## Table of band gaps: crystals of space group Fm-3m that contain bromine

We ran LAK calculations in VASP 6.6.1 for 13 crystals of space group Fm-3m that contain bromine, and the table shows the resulting band gaps. The geometries going into these calculations come from a prior relaxation with r2SCAN. Unlike the other columns, the mean atomic mass is worked out from the formula alone. Keep in mind that these results say nothing about whether each crystal can be made. Some are known only from calculations.

| crystal | mean atomic mass (u) | band gap (eV) |
|---|---|---|
| Li2AgSbBr6 | 72 | 1.23 |
| Rb2AgSbBr6 | 88 | 1.28 |
| Cs2AgSbBr6 | 97 | 1.31 |
| Cs2RbAsBr6 | 91 | 3.23 |
| Na2TaBr6 | 78 | 0.00 |
| K3MoBr6 | 69 | 2.66 |
| Na2AgSbBr6 | 76 | 1.23 |
| Cs2PtBr6 | 104 | 1.73 |
| Cs2TaBr6 | 103 | 0.00 |
| K2PbBrF6 | 48 | 0.00 |
| K2GeBr6 | 70 | 1.15 |
| Rb2TaBr6 | 92 | 0.00 |
| K2TaBr6 | 82 | 0.00 |

The mean band gap is 0.00 eV for the 4 crystals that contain tantalum and 1.54 eV for all the others. We see no clear connection between band gap and mean atomic mass across these crystals.